This table covers 16 crystals of space group P4/mmm. For each crystal it gives longitudinal speed of sound and mean nearest-neighbour distance, as calculated with PBEsol in CP2K.

```
crystal     longitudinal speed of sound (km/s)  mean nearest-neighbour distance (Å)
LiPb                                      2.60                               3.0894
LiBi                                      2.75                               3.1888
AuSn                                      2.88                               3.0509
Sr2CaAsBr3                                3.97                               3.0295
ZrAg                                      4.34                               2.9743
Sn2SN                                     4.41                               2.7062
NiIrSi4                                   5.96                               2.3747
TiCo2Ir                                   6.11                               2.5747
NiRuSi4                                   6.54                               2.3626
Al2CoRu                                   7.03                               2.5134
ScInN2                                    7.37                               2.2844
FeNiSi4                                   7.41                               2.3108
ScAlP2                                    7.46                               2.5776
MgZnO2                                    7.49                               2.1395
InAlN2                                    7.75                               2.2182
ScAlN2                                   10.51                               2.1513
```

The longitudinal speed of sound is highest for ScAlN2 (10.51 km/s). It is lowest for LiPb (2.60 km/s). Where the mean nearest-neighbour distance is larger, the longitudinal speed of sound is usually lower. Compare ScAlP2 with NiRuSi4. The mean nearest-neighbour distance of ScAlP2 is larger: 2.5776 Å against 2.3626 Å. The longitudinal speed of sound of ScAlP2 is higher: 7.46 km/s against 6.54 km/s.